Here are 10 crystals of four elements together with their density, volume per atom and band gap. These values are calculated, not measured: the method is r2SCAN, and the program is VASP 6.6.1. One column is different: the mean atomic mass is simply taken from the formula of each crystal.

| crystal | mean atomic mass (u) | density (g/cm³) | volume per atom (Å³) | band gap (eV) |
|---|---|---|---|---|
| SrTi2B2O7 (R32) | 26.41 | 2.8 | 15.85 | 0.40 |
| In2CdSe2S2 (C2) | 80.59 | 4.8 | 27.78 | 1.66 |
| Mg2CdGeO4 (Cm) | 37.21 | 4.9 | 12.64 | 0.49 |
| AlGaAg2Te4 (Pc) | 102.86 | 5.6 | 30.67 | 1.02 |
| LuY2ScO6 (R3) | 49.37 | 5.6 | 14.64 | 4.83 |
| Ba2CaWO6 (I4/m) | 59.46 | 6.6 | 14.92 | 3.32 |
| Hf2Ti2NbC5 (Imm2) | 60.57 | 8.9 | 11.31 | 0.00 |
| TaNbCr2C2 (P3m1) | 66.98 | 9.4 | 11.87 | 0.00 |
| Hf3Nb5C7N (Amm2) | 68.63 | 9.8 | 11.58 | 0.00 |
| NbCrW2N4 (P3m1) | 71.08 | 12.0 | 9.86 | 0.00 |

In most rows, the volume per atom is larger when the band gap is larger. This is a tendency rather than a strict rule. Compare LuY2ScO6 and AlGaAg2Te4. LuY2ScO6 has the larger band gap, 4.83 eV against 1.02 eV. But its volume per atom, 14.64 Å³, is smaller than the 30.67 Å³ of AlGaAg2Te4. Splitting the table helps here. The 4 crystals that contain niobium average 0.00 eV in band gap, while the rest average 1.95 eV.

Whether every crystal here can actually be made is not something these calculations show. Some of them are known only on paper.